**Densities of states near the Fermi level of crystals of three elements**

Values for densities of states near the Fermi level of 16 crystals of three elements come from RPBE calculations run in VASP. The crystal structures used here were relaxed with PBE first. Mean atomic masses are from the formulas, not from the runs.

```
crystal                   mean atomic mass (u)  DOS within 0.2 eV of the Fermi level (states/eV per atom)
SrVO3 (cubic perovskite)                    37                                                      0.341
SiGe2C (P3m1)                               46                                                      0.142
Ti2BrN (P-6m2)                              47                                                      0.637
LaNiO3 (R-3c)                               49                                                      0.327
Ni2SiGe (Pmc2_1)                            55                                                      0.274
Ni4SiGe (P-6m2)                             56                                                      0.602
Ni3IrSi4 (Pm)                               60                                                      0.275
PdPtSi4 (R-3m)                              69                                                      0.457
NaZnSn (P6_3/mmc)                           69                                                      0.319
HfNi2Si2 (I4/mmm)                           70                                                      0.527
NiPtSi2 (Pmn2_1)                            77                                                      0.303
Pd4SiGe (P-6m2)                             88                                                      0.504
Ni3Ag2Ru5 (Cmmm)                            90                                                      1.356
InCuAg (P3m1)                               95                                                      0.276
Zr4CoAu (I422)                             103                                                      1.283
Sr2ZnBi2 (Ibam)                            132                                                      0.075
```

Ni3Ag2Ru5 has the highest density of states near the Fermi level (1.356 states/eV per atom), Sr2ZnBi2 the lowest (0.075 states/eV per atom). I see no consistent link between the density of states near the Fermi level and the mean atomic mass in these data.